# Computed band gaps for crystals of space group P2_1

I ran PBEsol calculations in GPAW 26.7.0 with local orbitals for 8 crystals of space group P2_1, and the table below gives the band gaps that came out of them. I included the mean atomic mass, though it comes from the formula alone and not from the calculations.

```
crystal	mean atomic mass (u)	band gap (eV)
CoIrSi2	76.83	0.000
SnSiO4	35.13	3.231
CoIrGe2	99.10	0.000
Co2SiGe	54.65	0.000
CoRuSi2	54.04	0.000
Co2SbAsS2	63.11	0.503
SiO2	20.03	6.269
AlNO4	17.50	5.423
```

If you separate out the 3 crystals that contain oxygen, their mean band gap is 4.974 eV, against 0.101 eV for the remaining ones. The mean atomic mass tends to move opposite to the band gap, in the sense that crystals whose band gap is larger mostly have a lower mean atomic mass. Co2SbAsS2 and CoRuSi2 go against the trend. With a band gap of 0.503 eV, Co2SbAsS2 lies above CoRuSi2 at 0.000 eV, while its mean atomic mass is higher, at 63.11 u against 54.04 u.